We tabulate the shear modulus, elastic constant C12, elastic constant C11 and elastic constant C33 for 9 crystals that contain aluminium. Every entry was calculated. The method is PBEsol, and the program is the unnamed code.

```
crystal    structure  shear modulus (GPa)  C12 (GPa)  C11 (GPa)  C33 (GPa)
GaAlSb2          R3m                 30.0       32.8      97.87     103.94
Al3Sb2P         P3m1                 30.4       42.7     103.56     126.07
GaAlP2         P-4m2                 49.0       33.9     160.71     130.99
Al3NiAgIr       P4mm                 68.8      103.0     274.14     165.44
Ta2Al5Ag      P4/mmm                 74.4      130.7     201.79     219.89
AlNi5As       P4/mmm                 89.1      139.2     280.06     275.92
TiAlN2         P-4m2                 83.6      102.3     342.66     288.25
Al2Co      CdI2 type                 63.0       95.9     202.40     290.30
YAlN2         P4/mmm                139.5       76.6     376.44     364.41
```

The highest shear modulus belongs to YAlN2, with 139.5 GPa. The lowest belongs to GaAlSb2, with 30.0 GPa. Crystals with a higher shear modulus mostly have a higher elastic constant C11 as well. This is a tendency, not a strict rule. Ta2Al5Ag and Al3NiAgIr go against this tendency. Ta2Al5Ag has the higher shear modulus, 74.4 GPa against 68.8 GPa. Yet its elastic constant C11 is lower, 201.79 GPa against 274.14 GPa.